Here we look at 14 point defects in crystals that contain lanthanum. Their distance to the site's neighbours and change in volume per atom were calculated with SevenNet-l3i5, using SevenNet 0.13.0, and are collected in the table.

```
crystal    crystal structure                                                               defect  mean distance to neighbours (Å)  change in volume (%)
La2O3                  P-3m1                                                             5.56% Si                             2.96                 4.641
LaH2F                 P6/mmm                                                              12.5% O                             2.38                 3.916
LaY2                   P-6m2                                                               25% Ca                             3.72                 3.512
La2TaNbO8                 C2                                           Sr-doped, cell of 24 atoms                             2.59                 2.996
KLaTa2O6              P4/mmm                                            F-doped, cell of 30 atoms                             2.14                 1.031
Ba2LaSbO6                R-3                                            N-doped, cell of 40 atoms                             2.05                 0.508
LaHO                  P4/nmm                                            N-doped, cell of 24 atoms                             2.41                 0.246
LaCrSb3                 Pbcm                                                                25% V                             2.81                 0.050
LaCeO2                  R-3m                                           Sr-doped, cell of 28 atoms                             2.64                −0.037
LaBr3                 P6_3/m                                           Se-doped, cell of 24 atoms                             2.97                −0.127
La                       hcp  Y-doped, +0.8% biaxial strain in the (0001) plane, cell of 36 atoms                             3.69                −0.260
La3Al11                 Immm                                                             4.55% Zn                             2.94                −0.277
CaLaCd2              Heusler                                                               25% Sc                             3.24                −2.099
La2BiO2               I4/mmm                                                               25% Lu                             2.20                −4.555
```

The distance to the site's neighbours does not follow the change in volume per atom in any clear way for these crystals. Averaged over the 7 crystals that contain oxygen, the distance to the site's neighbours is 2.43 Å, against 3.11 Å for the remaining crystals. In this set, no crystal has a distance to the site's neighbours above that of LaY2 with 25% Ca (3.72 Å), and none has one below that of N-doped Ba2LaSbO6 (2.05 Å).